**Degree of spin polarisation near the Fermi level, density of states near the Fermi level and net spin moment per atom in crystals that contain cobalt**

This table covers 10 crystals that contain cobalt. Its columns hold the degree of spin polarisation near the Fermi level, density of states near the Fermi level and net spin moment per atom, which we obtain from PBE calculations in GPAW. Before these calculations, we relax the crystal structures with PBEsol. The column of mean atomic mass needs no calculation. We read it off the formula.

| crystal | structure | degree of spin polarisation (%) | mean atomic mass (u) | DOS within 0.2 eV of the Fermi level (states/eV per atom) | net moment per atom (μB) |
|---|---|---|---|---|---|
| CoNiB | Fmmm | 19.87 | 42.8 | 0.8 | 0.207 |
| CdCo3O4 | Pm-3m | 86.01 | 44.2 | 1.5 | 1.108 |
| Al2Co3Ni | Amm2 | 60.50 | 48.2 | 0.9 | 0.636 |
| Li6CoPb2 | P-62m | 57.20 | 57.2 | 0.6 | 0.102 |
| AlCo3Cu4 | P3m1 | 42.94 | 57.2 | 0.6 | 0.600 |
| Co2Cu | I4/mcm | 69.29 | 60.5 | 1.1 | 1.111 |
| Mn3GaCo3Ge | P4mm | 5.45 | 60.5 | 0.8 | 1.179 |
| Co2PtSi3 | P4/mmm | 43.34 | 66.2 | 0.7 | 0.138 |
| CoCu6Pt | P-6m2 | 59.55 | 79.4 | 0.8 | 0.183 |
| CoAg | P4mm | 65.86 | 83.4 | 0.9 | 0.809 |

Mn3GaCo3Ge has the largest net spin moment per atom in the table, 1.179 μB, and Li6CoPb2 has the smallest net spin moment per atom, 0.102 μB. Crystals with a higher density of states near the Fermi level mostly have a larger net spin moment per atom as well. Compare Al2Co3Ni and Mn3GaCo3Ge. The density of states near the Fermi level of Al2Co3Ni is higher, 0.9 states/eV per atom against 0.8 states/eV per atom, but its net spin moment per atom is smaller: 0.636 μB against 1.179 μB.